### Calculated Young's modulus, Debye temperature and formation energy: crystals of space group Pm

Here you find 11 crystals of space group Pm. For each of them, the Young's modulus, Debye temperature and formation energy were calculated with PET-MAD-S 1.6 in UPET 0.3.1, and the table shows the results.

```
crystal,Young's modulus (GPa),elastic Debye temperature (K),formation energy (eV/atom)
In3Tl5C6,104.00,262.7,1.2666
In3B5As8,59.37,267.2,0.1716
TiWMo2Ge8,248.17,447.0,-0.1317
Ru3Mo3P2,263.81,445.7,-0.1701
Al2GaIn2B3P8,151.04,514.8,-0.2325
Al3GaSb3As,77.23,287.2,-0.3025
Pd3PtSi3Ge,170.68,358.6,-0.5266
Cd8Te3Se3S2,37.35,170.9,-0.6846
Zn8Te3Se3S2,71.42,265.0,-0.7577
HfTaC2,381.25,490.1,-0.9512
Mg4TeSeS2,45.60,271.5,-1.4524
```

The Young's modulus does not follow the formation energy in any clear way here. If you split the table into the 3 crystals that contain indium and the rest, the mean formation energy is 0.4019 eV/atom for the first group and -0.6221 eV/atom for the second. With 1.2666 eV/atom, the formation energy of In3Tl5C6 is the highest in this table. The formation energy of Mg4TeSeS2, -1.4524 eV/atom, is the lowest.